# Crystals of space group C2/c that contain oxygen: maximum atomic spin moments

This table lists the maximum atomic spin moments of 15 crystals of space group C2/c that contain oxygen, calculated with r2SCAN in VASP 6.6.1. The crystal structures were relaxed beforehand with PBE+U. The mean atomic mass is not a calculated result. It follows directly from the chemical formula.

| crystal | max. spin moment of an atom (μB) | mean atomic mass (u) |
|---|---|---|
| V2S2O11 | 0.00 | 22.80 |
| TiNi2O5 | 1.02 | 30.66 |
| Sr2Cr2CdO7 | 1.87 | 41.97 |
| Sr2CaCo2O5 | 2.49 | 41.32 |
| SrCo4O7 | 2.77 | 36.28 |
| NaCrGe2O6 | 2.88 | 31.62 |
| MnSeO5 | 3.16 | 30.56 |
| Na2FeS2O8 | 3.69 | 22.61 |
| CaMn2Al2O7 | 3.71 | 26.33 |
| VMnBi2O6 | 3.87 | 61.98 |
| SrFe4O7 | 3.92 | 35.25 |
| Rb2Mn2CoO4 | 4.36 | 44.86 |
| K2Na4Mn3O6 | 4.37 | 28.73 |
| Nb2MnCu2O8 | 4.49 | 38.14 |
| Nb2MnFe2O8 | 4.52 | 36.96 |

In this table, the maximum atomic spin moment and the mean atomic mass show no clear relation. For the 7 crystals that contain manganese, the maximum atomic spin moment averages 4.07 μB. The other crystals average 2.33 μB.